### Data on crystals that contain phosphorus: Young's modulus, elastic constant C11 and bulk modulus

For each of 9 crystals that contain phosphorus, the table gives the Young's modulus, elastic constant C11 and bulk modulus as calculated with r2SCAN+SOC in the unnamed code.

```
crystal    structure  Young's modulus (GPa)  C11 (GPa)  bulk modulus (GPa)
Al4PN3         P-43m                  241.3        243               162.3
Ga4PN3         P-43m                  223.8        230               153.1
InP        rock salt                  110.7        165                85.7
In4PN3         P-43m                  119.1        150               113.6
Al4SbAsP2        R3m                  110.0        140                75.0
Ga7Sb3P4          R3                  113.7        139                70.1
Ga4SbAsP2        R3m                  112.7        137                71.3
In4SbAsP2        R3m                   72.2         99                57.1
Sr3BiP         Pm-3m                   56.4         85                32.3
```

The highest bulk modulus in the table belongs to Al4PN3, at 162.3 GPa, and the lowest to Sr3BiP, at 32.3 GPa. Crystals with a higher bulk modulus tend to have a higher elastic constant C11 as well. In4PN3 is an exception: its bulk modulus is higher than that of InP (113.6 GPa against 85.7 GPa), yet its elastic constant C11 is lower (150 GPa against 165 GPa). Replacing one element by the next in its group lowers the bulk modulus each time: Al4SbAsP2 75.0 GPa, Ga4SbAsP2 71.3 GPa, In4SbAsP2 57.1 GPa.